This table lists the surface energy and mean nearest-neighbour distance of 12 films that contain carbon. All values were calculated with SevenNet-l3i5 in SevenNet.

| crystal | crystal structure | film | surface energy (J/m²) | mean nearest-neighbour distance (Å) |
|---|---|---|---|---|
| NbSiC2(11-20) | R3m | 9.6 Å | 1.64 | 1.92 |
| Si2GeC(11-20) | R3m | 3.4 Å | 0.83 | 1.99 |
| Ta3CN2(010) | Cm | 4.4 Å | 2.79 | 2.08 |
| CaC2(001) | Cmcm | 7.1 Å | 0.53 | 1.73 |
| VC(001) | rock salt | 8.3 Å | 1.70 | 1.98 |
| HfC(110) | rock salt | 8.2 Å | 3.19 | 2.23 |
| TaVC2(110) | P4/mmm | 10.8 Å | 1.67 | 2.09 |
| TaC(110) | zinc blende | 8.5 Å | 1.75 | 2.05 |
| TiNbC2(110) | P4/mmm | 4.4 Å | 1.75 | 2.13 |
| TiC(110) | zinc blende | 6.7 Å | 1.79 | 1.98 |
| TiTaC2(11-20) | R-3m | 7.7 Å | 3.03 | 2.14 |
| Nb3CN2(11-20) | P-6m2 | 9.0 Å | 2.53 | 2.16 |

Of the crystals listed, HfC(110) has the largest mean nearest-neighbour distance (2.23 Å) and CaC2(001) the smallest (1.73 Å). As a rule, the mean nearest-neighbour distance is larger where the surface energy is higher. This is a tendency, not a strict law. Compare TiC(110) with TaVC2(110). Although TiC(110) has the higher surface energy (1.79 J/m², against 1.67 J/m²), its mean nearest-neighbour distance of 1.98 Å is smaller than the 2.09 Å of TaVC2(110).